Table of densities of states near the Fermi level for crystals that contain tungsten

The values of densities of states near the Fermi level in this table are calculated, not measured. They come from LDA runs in Quantum ESPRESSO for 11 crystals that contain tungsten. Structures were relaxed beforehand with PBEsol. The mean atomic mass is given for reference. It follows from the formula alone.

| crystal | DOS within 0.2 eV of the Fermi level (states/eV per atom) | mean atomic mass (u) |
|---|---|---|
| HfTaW2Mo2 (Imm2) | 0.532 | 153 |
| WMo (Imma) | 0.534 | 140 |
| ScHfW2Mo2 (Imm2) | 0.691 | 131 |
| Ru6WMo (P-6m2) | 0.995 | 111 |
| TaW3CN3 (P3m1) | 0.380 | 98 |
| WSi2 (I4/mmm) | 0.086 | 80 |
| WO2 (P4_2/mnm) | 0.245 | 72 |
| TiW2Si5Ge (I4mm) | 0.238 | 70 |
| WB2 (P6_3/mmc) | 0.124 | 68 |
| ReWO6 (P4/mmm) | 0.168 | 58 |
| VWO5 (I4mm) | 0.313 | 45 |

- Where the mean atomic mass is higher, the density of states near the Fermi level is mostly higher too.
- Compare WSi2 with VWO5. The mean atomic mass of WSi2 is higher, at 80 u versus 45 u. Its density of states near the Fermi level, at 0.086 states/eV per atom versus 0.313 states/eV per atom, is lower all the same.
- Ru6WMo has the highest density of states near the Fermi level in the table, at 0.995 states/eV per atom. WSi2 has the lowest, at 0.086 states/eV per atom.